For 11 zirconium-doped crystals that contain carbon, the distance to the site's neighbours and density of states near the Fermi level were calculated in the unnamed plane-wave code with r2SCAN. The results are tabulated here.

```
crystal   crystal structure                      defect  mean distance to neighbours (Å)  DOS within 0.4 eV of the Fermi level (states/eV per atom)
HfTi3CN3                R3m  Zr-doped, cell of 32 atoms                             2.24                                                       0.35
TiTaC2                 R-3m  Zr-doped, cell of 32 atoms                             2.27                                                       0.26
Nb2CN                  R-3m  Zr-doped, cell of 28 atoms                             2.26                                                       0.31
Ti7TaC4                 R3m  Zr-doped, cell of 48 atoms                             2.25                                                       0.51
Hf2CN                 P-3m1  Zr-doped, cell of 36 atoms                             2.32                                                       0.27
Sc2C              CdI2 type  Zr-doped, cell of 27 atoms                             2.24                                                       0.76
HfNbW2C3                R3m  Zr-doped, cell of 28 atoms                             2.27                                                       0.25
HfTi2CN2               Imm2  Zr-doped, cell of 30 atoms                             2.24                                                       0.33
Ta2Nb2C3                R3m  Zr-doped, cell of 28 atoms                             2.23                                                       0.34
TaNbC2                 R-3m  Zr-doped, cell of 28 atoms                             2.29                                                       0.31
Ta2GaC             P6_3/mmc  Zr-doped, cell of 32 atoms                             2.26                                                       0.34
```

Zr-doped Ta2Nb2C3 sits at the bottom in distance to the site's neighbours with 2.23 Å. Zr-doped Hf2CN sits at the top with 2.32 Å. In most cases, the density of states near the Fermi level is lower where the distance to the site's neighbours is larger. One case against the trend: for Zr-doped Ti7TaC4 the distance to the site's neighbours is 2.25 Å and the density of states near the Fermi level is 0.51 states/eV per atom, for Zr-doped Ta2Nb2C3 the distance to the site's neighbours is 2.23 Å and the density of states near the Fermi level is 0.34 states/eV per atom. The larger distance to the site's neighbours here comes with the higher density of states near the Fermi level.